## Films that contain oxygen: density of states near the Fermi level, mean nearest-neighbour distance and surface energy

For 11 films that contain oxygen, the density of states near the Fermi level, mean nearest-neighbour distance and surface energy listed here were obtained from calculations with r2SCAN, carried out in the unnamed plane-wave code.

| crystal | crystal structure | film | DOS within 0.2 eV of the Fermi level (states/eV per atom) | mean nearest-neighbour distance (Å) | surface energy (J/m²) |
|---|---|---|---|---|---|
| WSiO4(100) | Cmmm | 9.5 Å | 0.07 | 1.817 | 1.80 |
| RuO3(11-20) | P6_322 | 11.8 Å | 0.45 | 1.820 | 0.69 |
| CaCu2O3(100) | Pmmn | 6.1 Å | 0.71 | 1.913 | 0.91 |
| WO2(100) | rutile | 12.5 Å | 0.25 | 1.928 | 1.78 |
| TiNb3O8(010) | Cmmm | 6.9 Å | 0.66 | 1.933 | 0.90 |
| TiIrO4(010) | Cmmm | 12.9 Å | 0.46 | 1.936 | 1.05 |
| IrO2(001) | Pa-3 | 12.2 Å | 0.75 | 1.959 | 2.13 |
| Ti6NO2(11-20) | P-31m | 7.7 Å | 1.22 | 2.033 | 2.78 |
| NaMoO2(11-20) | R-3m | 7.1 Å | 0.21 | 2.104 | 1.26 |
| Sr2CrO4(001) | I4/mmm | 6.3 Å | 0.45 | 2.114 | 0.70 |
| Sr2FeCuSO3(100) | P4/nmm | 9.6 Å | 0.10 | 2.149 | 0.94 |

The values of density of states near the Fermi level lie between 0.07 states/eV per atom, found for WSiO4(100), and 1.22 states/eV per atom, found for Ti6NO2(11-20). No clear relation between the density of states near the Fermi level and the surface energy can be discerned in this table. The mean density of states near the Fermi level is 0.78 states/eV per atom for the 3 crystals that contain titanium, as against 0.37 states/eV per atom for the rest of the table.